# Surface energy and mean nearest-neighbour distance in films with (111) faces

Below are 13 films with (111) faces. For each, the surface energy and mean nearest-neighbour distance are given. The values come from PET-OMat-S calculations in UPET.

```
crystal     crystal structure    film  surface energy (J/m²)  mean nearest-neighbour distance (Å)
Sn(111)                   fcc   8.4 Å                    0.2                               3.2483
Au(111)                   fcc  12.0 Å                    0.6                               2.9297
AuPd3(111)         Cu3Au type   6.8 Å                    1.2                               2.8157
Ti(111)                   fcc   9.5 Å                    1.6                               2.8135
Mg2Ge(111)       antifluorite  11.0 Å                    0.6                               2.7414
Ta(111)                   bcc  10.4 Å                    2.6                               2.7392
LiZn(111)               Fd-3m   3.5 Å                    1.1                               2.6006
Ni3Pt(111)         Cu3Au type   6.2 Å                    1.9                               2.5368
TaCo3(111)         Cu3Au type   8.3 Å                    2.4                               2.5183
Co3Mo(111)         Cu3Au type   6.1 Å                    2.4                               2.4896
Co(111)                   fcc  18.0 Å                    2.1                               2.4642
Ir2P(111)        antifluorite   9.7 Å                    1.9                               2.3955
Fe(111)                   bcc   7.2 Å                    2.8                               2.3828
```

In most cases a higher surface energy goes with a smaller mean nearest-neighbour distance. This is a tendency, not a law. An exception: Ta(111) has a higher surface energy than Ir2P(111) (2.6 J/m² against 1.9 J/m²). Its mean nearest-neighbour distance is larger all the same (2.7392 Å against 2.3955 Å). The mean nearest-neighbour distance ranges from 2.3828 Å for Fe(111) to 3.2483 Å for Sn(111).